The minimum direct gap, extinction coefficient at 589 nm and reflectance at 589 nm shown for these 8 crystals that contain aluminium come from TASK calculations run in VASP. The geometries used here had been relaxed with r2SCAN.

| crystal | minimum direct gap (eV) | extinction coefficient at 589 nm | reflectance at 589 nm (%) |
|---|---|---|---|
| La2AlInO6 (R-3) | 5.9 | 0.00 | 10.66 |
| LaAlO3 (R-3c) | 5.3 | 0.00 | 10.74 |
| La2AlGaO6 (R-3) | 5.7 | 0.00 | 10.92 |
| La2ScAlO6 (R-3) | 5.6 | 0.00 | 11.49 |
| AlGa4In3N8 (Pm) | 1.7 | 0.16 | 17.75 |
| AlGa4In3P8 (Pm) | 1.8 | 0.01 | 25.34 |
| AlGa4In3As8 (Pm) | 0.8 | 0.17 | 29.20 |
| AlGa4In3Sb8 (Pm) | 0.2 | 0.48 | 34.54 |

The extinction coefficient at 589 nm mostly falls as the minimum direct gap rises across the table. Crystals that contain lanthanum, 4 in number, average 0.00 in extinction coefficient at 589 nm. The remaining ones average 0.20.